## Computed net spin moment per atom, density of states near the Fermi level and Fermi velocity across crystals of two elements

For this screening we calculated the net spin moment per atom, density of states near the Fermi level and Fermi velocity of 14 crystals of two elements using PBEsol as implemented in FLEUR MaX-R8.1, and the results are collected in the table.

| crystal | structure | net moment per atom (μB) | DOS within 0.2 eV of the Fermi level (states/eV per atom) | mean Fermi velocity (×10⁵ m/s) |
|---|---|---|---|---|
| InNi3 | Pmmm | 0.077 | 1.08 | 2.26 |
| InNi3 | Cu3Au type | 0.156 | 1.07 | 2.26 |
| CoW | R-3m | 0.206 | 1.09 | 4.25 |
| Ce3Ga | Cu3Au type | 0.214 | 3.14 | 1.33 |
| AgRu | Cmmm | 0.237 | 1.33 | 3.68 |
| AlCo | R-3m | 0.294 | 0.94 | 3.34 |
| Ni2Pt | I4/mmm | 0.517 | 1.60 | 2.87 |
| FeSi | rock salt | 0.548 | 1.40 | 2.51 |
| CoBr3 | ReO3 type | 0.584 | 1.82 | 2.23 |
| TmZn | CsCl type | 0.628 | 3.88 | 0.84 |
| CrP2 | P6/mmm | 0.662 | 1.00 | 3.79 |
| AlCo3 | Cu3Au type | 0.952 | 1.59 | 1.57 |
| Co3Ni | P4/mmm | 1.368 | 1.07 | 3.09 |
| FeCo | I4_1/amd | 1.987 | 1.20 | 2.65 |

The net spin moment per atom does not follow the density of states near the Fermi level in any obvious way here.